The table below lists the density and Young's modulus of 21 crystals that contain lanthanum. All values were calculated with PET-MAD-S 1.6 in UPET 0.3.1.

```json
[
  {"crystal": "Li4La4Si5Ge (Cm)", "density (g/cm³)": 4.4, "Young's modulus (GPa)": 99.48},
  {"crystal": "Ca3LaSn2 (P-3m1)", "density (g/cm³)": 4.5, "Young's modulus (GPa)": 64.53},
  {"crystal": "LaYP2 (P4/mmm)", "density (g/cm³)": 4.7, "Young's modulus (GPa)": 131.26},
  {"crystal": "La2I3Br3 (P-6)", "density (g/cm³)": 5.3, "Young's modulus (GPa)": 36.08},
  {"crystal": "LaAl3Pd (I4mm)", "density (g/cm³)": 5.3, "Young's modulus (GPa)": 94.50},
  {"crystal": "La3AlC (Pm-3m)", "density (g/cm³)": 5.5, "Young's modulus (GPa)": 104.23},
  {"crystal": "LaSiGe (P2/c)", "density (g/cm³)": 5.9, "Young's modulus (GPa)": 53.60},
  {"crystal": "LaSeBr (Pnma)", "density (g/cm³)": 5.9, "Young's modulus (GPa)": 46.13},
  {"crystal": "La2Mg3Cd5 (Amm2)", "density (g/cm³)": 6.0, "Young's modulus (GPa)": 42.19},
  {"crystal": "Ca3La3Pb2 (R-3m)", "density (g/cm³)": 6.0, "Young's modulus (GPa)": 47.19},
  {"crystal": "LaY4N5 (R-3m)", "density (g/cm³)": 6.1, "Young's modulus (GPa)": 260.24},
  {"crystal": "SrLaBi (Imm2)", "density (g/cm³)": 6.7, "Young's modulus (GPa)": 57.68},
  {"crystal": "La4Bi3Sb (Pm-3m)", "density (g/cm³)": 7.4, "Young's modulus (GPa)": 61.02},
  {"crystal": "La4MgIn3Ag8 (Pm-3m)", "density (g/cm³)": 7.9, "Young's modulus (GPa)": 22.60},
  {"crystal": "BaLaAg10 (Pmmm)", "density (g/cm³)": 8.4, "Young's modulus (GPa)": 42.39},
  {"crystal": "La2Al3Ga3Pd2Pt2 (P-3m1)", "density (g/cm³)": 8.8, "Young's modulus (GPa)": 137.03},
  {"crystal": "LaWB4 (Cmmm)", "density (g/cm³)": 8.9, "Young's modulus (GPa)": 368.74},
  {"crystal": "La2Pd2Bi (P4/mbm)", "density (g/cm³)": 9.1, "Young's modulus (GPa)": 65.39},
  {"crystal": "Th3LaZn2 (Fmm2)", "density (g/cm³)": 9.8, "Young's modulus (GPa)": 51.08},
  {"crystal": "LaGaPt (P-62m)", "density (g/cm³)": 10.2, "Young's modulus (GPa)": 73.50},
  {"crystal": "LaPd3 (Cu3Au type)", "density (g/cm³)": 10.3, "Young's modulus (GPa)": 115.25}
]
```

The density ranges from 4.4 g/cm³ for Li4La4Si5Ge to 10.3 g/cm³ for LaPd3. No consistent pattern links the density to the Young's modulus here. Two crystals with nearly equal density are Ca3La3Pb2 (6.0 g/cm³) and LaY4N5 (6.1 g/cm³). Their Young's modulus still differs clearly: 47.19 GPa for Ca3La3Pb2, 260.24 GPa for LaY4N5.